Crystals of space group P3m1 that contain selenium: density of states near the Fermi level and density

Below you will find 7 crystals of space group P3m1 that contain selenium, together with their density of states near the Fermi level and density. These numbers were calculated using VASP and PBE+D3(BJ).

| crystal | DOS within 0.2 eV of the Fermi level (states/eV per atom) | density (g/cm³) |
|---|---|---|
| NbSn2SeS5 | 0.3 | 4.875 |
| NbSn2Se3S3 | 0.3 | 5.468 |
| GaCuTeSe | 0.5 | 5.853 |
| GeSnTeSe3 | 0.4 | 6.101 |
| InAuSeS | 0.2 | 6.631 |
| Hf3Te4Se2 | 0.2 | 8.176 |
| Ta2Se3S | 0.8 | 8.579 |

The density ranges from 4.875 g/cm³ for NbSn2SeS5 up to 8.579 g/cm³ for Ta2Se3S. There is no clear link between the density of states near the Fermi level and the density among these crystals. Averaged over the 3 crystals that contain tin, the density is 5.481 g/cm³, compared with 7.310 g/cm³ for the remaining crystals. A calculation like this says nothing about whether all of these crystals can be made. Some exist only on paper.